# Calculated density, formation energy and mean nearest-neighbour distance of crystals that contain yttrium

We start with 15 crystals that contain yttrium. Their density, formation energy and mean nearest-neighbour distance were calculated with PET-OMAD-S in UPET, and the table shows the results. The mean atomic mass, by contrast, is not a result of the calculations. It can be found from the formula. Calculations of this kind do not tell us whether all of these crystals can actually be made, and some of them exist only on paper.

| crystal | mean atomic mass (u) | density (g/cm³) | formation energy (eV/atom) | mean nearest-neighbour distance (Å) |
|---|---|---|---|---|
| YMo4N5 (P4/mmm) | 54 | 5.10 | −0.2046 | 1.9353 |
| Y2C (R-3m) | 63 | 4.72 | −0.3322 | 2.4528 |
| LuYIn6 (P4/mmm) | 119 | 8.42 | −0.4277 | 3.1985 |
| YZnAu (I4mm) | 117 | 9.86 | −0.5620 | 2.8945 |
| LiYInP2 (Pmmm) | 55 | 4.87 | −0.6951 | 2.6269 |
| YGa2 (P6/mmm) | 76 | 6.26 | −0.7139 | 2.6454 |
| YBi (rock salt) | 149 | 8.16 | −0.9730 | 3.1180 |
| YScAl2Ga2N6 (Pmm2) | 34 | 5.54 | −1.0486 | 2.0696 |
| Y2AlGaN4 (Cm) | 41 | 4.78 | −1.1333 | 1.9894 |
| YSc3In2N6 (Amm2) | 45 | 6.09 | −1.2400 | 2.2323 |
| YAl3N4 (Pmmm) | 28 | 4.69 | −1.2501 | 2.0738 |
| Y4BiAs3 (Pm-3m) | 99 | 6.42 | −1.3659 | 2.9447 |
| Y2ScInN4 (R-3m) | 49 | 6.27 | −1.4020 | 2.3386 |
| Y2AlN3 (P-3m1) | 41 | 5.57 | −1.5343 | 2.2782 |
| YSc3S4 (Pm-3m) | 44 | 4.06 | −2.0324 | 2.6199 |

- As a rule, though not without exceptions, the crystals whose mean nearest-neighbour distance is larger also have a higher mean atomic mass.
- Y2AlN3 and YMo4N5 are an example that does not fit. Although the mean nearest-neighbour distance of Y2AlN3 is larger (2.2782 Å, versus 1.9353 Å for YMo4N5), its mean atomic mass is lower (41 u, versus 54 u).
- LuYIn6 stands out with the largest mean nearest-neighbour distance in the table (3.1985 Å), while the smallest mean nearest-neighbour distance belongs to YMo4N5 (1.9353 Å).